## Debye temperature and longitudinal speed of sound for a set of crystals that contain oxygen

Calculations with PET-OMat-S+D3(BJ) in UPET 0.3.1 gave the Debye temperature and longitudinal speed of sound of 10 crystals that contain oxygen, which are listed in the table.

```
crystal    structure  elastic Debye temperature (K)  longitudinal speed of sound (km/s)
V2WMoO10         P-4                            362                                3.78
K3Cr2AgO8      P-3m1                            254                                3.93
BaO        rock salt                            306                                4.71
Y2VInO7           Cm                            332                                5.53
Hf3VO8            Cm                            373                                5.64
LuTaO4          R-3m                            498                                6.10
SnO2            Pbcn                            492                                6.40
NbGaO4         I-4m2                            416                                6.71
BeMoO4         F-43m                            425                                7.04
Li7VO6            R3                            762                                8.24
```

Li7VO6 came out with the highest Debye temperature (762 K), while K3Cr2AgO8 had the lowest (254 K). Where the longitudinal speed of sound was higher, the Debye temperature was mostly higher too. An example that did not follow was BaO against V2WMoO10. The longitudinal speed of sound was 4.71 km/s for BaO and 3.78 km/s for V2WMoO10, yet the Debye temperature of BaO (306 K) was lower than that of V2WMoO10 (362 K). Likewise, NbGaO4 had a higher longitudinal speed of sound than LuTaO4, 6.71 km/s compared with 6.10 km/s. Its Debye temperature, at 416 K, was nevertheless lower than the 498 K recorded for LuTaO4.